**Calculated minimum direct gaps for crystals of three elements**

For 14 crystals of three elements, I calculated minimum direct gaps with rSCAN in VASP 6.6.1, and the table collects them. For the structures themselves, a prior relaxation with PBEsol was used. The column for mean atomic mass doesn't depend on the calculations at all, only on the formula.

```json
[
  {"crystal": "TiSiO4", "structure": "P2_1", "minimum direct gap (eV)": 4.55, "mean atomic mass (u)": 23.32},
  {"crystal": "LuGa3O6", "structure": "Cm", "minimum direct gap (eV)": 2.92, "mean atomic mass (u)": 48.01},
  {"crystal": "YTaO4", "structure": "P2/c", "minimum direct gap (eV)": 4.89, "mean atomic mass (u)": 55.64},
  {"crystal": "LuGaO3", "structure": "P6_3/mmc", "minimum direct gap (eV)": 3.58, "mean atomic mass (u)": 58.54},
  {"crystal": "La3YO6", "structure": "Cm", "minimum direct gap (eV)": 4.38, "mean atomic mass (u)": 60.16},
  {"crystal": "PbTe2O6", "structure": "P2_1/c", "minimum direct gap (eV)": 2.14, "mean atomic mass (u)": 62.04},
  {"crystal": "HfWO5", "structure": "I4mm", "minimum direct gap (eV)": 1.92, "mean atomic mass (u)": 63.19},
  {"crystal": "LuTaO4", "structure": "P-4m2", "minimum direct gap (eV)": 3.34, "mean atomic mass (u)": 69.99},
  {"crystal": "Al6Sb5As", "structure": "Pm", "minimum direct gap (eV)": 1.05, "mean atomic mass (u)": 70.47},
  {"crystal": "AlGa2Sb3", "structure": "P3m1", "minimum direct gap (eV)": 0.64, "mean atomic mass (u)": 88.62},
  {"crystal": "MgZn3Te4", "structure": "I-42m", "minimum direct gap (eV)": 2.03, "mean atomic mass (u)": 91.36},
  {"crystal": "Sn3TeSe5", "structure": "P31m", "minimum direct gap (eV)": 0.88, "mean atomic mass (u)": 97.62},
  {"crystal": "MgCdTe2", "structure": "P3m1", "minimum direct gap (eV)": 1.88, "mean atomic mass (u)": 97.98},
  {"crystal": "CsPbI3", "structure": "I4/mcm", "minimum direct gap (eV)": 1.69, "mean atomic mass (u)": 144.16}
]
```

The largest minimum direct gap in the table belongs to YTaO4 at 4.89 eV, and the smallest to AlGa2Sb3 at 0.64 eV. Crystals with a larger minimum direct gap mostly have a lower mean atomic mass, though not in every case. Against the tendency, La3YO6 and LuGa3O6 stand the other way round in mean atomic mass: La3YO6 has the larger minimum direct gap (4.38 eV vs. 2.92 eV), but a mean atomic mass of 60.16 u, which is higher than 48.01 u.